**Maximum shift of a host atom and density of states near the Fermi level of point defects in crystals that contain iridium: calculated values**

In the table, calculated values of the maximum shift of a host atom and density of states near the Fermi level are given for 15 point defects in crystals that contain iridium. The calculations were performed with the unnamed code at the PBE level.

```json
[
  {"crystal": "TiAlIr2", "crystal structure": "P4/mmm", "defect": "O interstitial, cell of 33 atoms", "max. shift of a host atom (Å)": 0.35, "DOS within 0.4 eV of the Fermi level (states/eV per atom)": 0.39},
  {"crystal": "Al2CuIr", "crystal structure": "Cmme", "defect": "Al vacancy (12-fold site), cell of 31 atoms", "max. shift of a host atom (Å)": 0.27, "DOS within 0.4 eV of the Fermi level (states/eV per atom)": 0.22},
  {"crystal": "Al4CoCu2Ir", "crystal structure": "Cmm2", "defect": "Al-on-Co antisite, cell of 32 atoms", "max. shift of a host atom (Å)": 0.23, "DOS within 0.4 eV of the Fermi level (states/eV per atom)": 0.29},
  {"crystal": "Ti2CoIr", "crystal structure": "P4/mmm", "defect": "Co-on-Ti antisite, cell of 32 atoms", "max. shift of a host atom (Å)": 0.23, "DOS within 0.4 eV of the Fermi level (states/eV per atom)": 0.83},
  {"crystal": "IrO2", "crystal structure": "P4_2/mnm", "defect": "O vacancy, cell of 23 atoms", "max. shift of a host atom (Å)": 0.22, "DOS within 0.4 eV of the Fermi level (states/eV per atom)": 0.49},
  {"crystal": "Al2Ir", "crystal structure": "P4/mmm", "defect": "H interstitial, cell of 25 atoms", "max. shift of a host atom (Å)": 0.17, "DOS within 0.4 eV of the Fermi level (states/eV per atom)": 0.28},
  {"crystal": "NiPtIr2Si4", "crystal structure": "Pm", "defect": "Pt vacancy, cell of 31 atoms", "max. shift of a host atom (Å)": 0.17, "DOS within 0.4 eV of the Fermi level (states/eV per atom)": 0.25},
  {"crystal": "AlIr", "crystal structure": "P3m1", "defect": "Ir vacancy (site 1 of 4), −3% biaxial strain in the (0001) plane, cell of 31 atoms", "max. shift of a host atom (Å)": 0.14, "DOS within 0.4 eV of the Fermi level (states/eV per atom)": 0.53},
  {"crystal": "Al4CuIr", "crystal structure": "R-3m", "defect": "H interstitial, cell of 25 atoms", "max. shift of a host atom (Å)": 0.11, "DOS within 0.4 eV of the Fermi level (states/eV per atom)": 0.37},
  {"crystal": "Ni3IrSi4", "crystal structure": "Pm", "defect": "Si-on-Ir antisite, cell of 32 atoms", "max. shift of a host atom (Å)": 0.11, "DOS within 0.4 eV of the Fermi level (states/eV per atom)": 0.35},
  {"crystal": "NiPd2IrGe2", "crystal structure": "P2_1/m", "defect": "Ir-on-Pd antisite (7-fold site), cell of 24 atoms", "max. shift of a host atom (Å)": 0.09, "DOS within 0.4 eV of the Fermi level (states/eV per atom)": 0.47},
  {"crystal": "ZrTaIr2Si2", "crystal structure": "Pmn2_1", "defect": "Ir-on-Zr antisite, cell of 24 atoms", "max. shift of a host atom (Å)": 0.09, "DOS within 0.4 eV of the Fermi level (states/eV per atom)": 0.48},
  {"crystal": "FeCuIr4Se8", "crystal structure": "F-43m", "defect": "Fe-on-Ir antisite, cell of 28 atoms", "max. shift of a host atom (Å)": 0.09, "DOS within 0.4 eV of the Fermi level (states/eV per atom)": 0.57},
  {"crystal": "Ni3IrSi2Ge2", "crystal structure": "I4mm", "defect": "Ni-on-Ir antisite, cell of 32 atoms", "max. shift of a host atom (Å)": 0.08, "DOS within 0.4 eV of the Fermi level (states/eV per atom)": 0.23},
  {"crystal": "TiIr2RuO8", "crystal structure": "Pmmm", "defect": "Ru-on-Ir antisite (site 1 of 2), cell of 24 atoms", "max. shift of a host atom (Å)": 0.01, "DOS within 0.4 eV of the Fermi level (states/eV per atom)": 0.52}
]
```

The maximum shift of a host atom ranges from 0.01 Å for the Ru-on-Ir antisite in TiIr2RuO8 to 0.35 Å for the O interstitial in TiAlIr2. From the values obtained, no clear connection between the maximum shift of a host atom and the density of states near the Fermi level is found.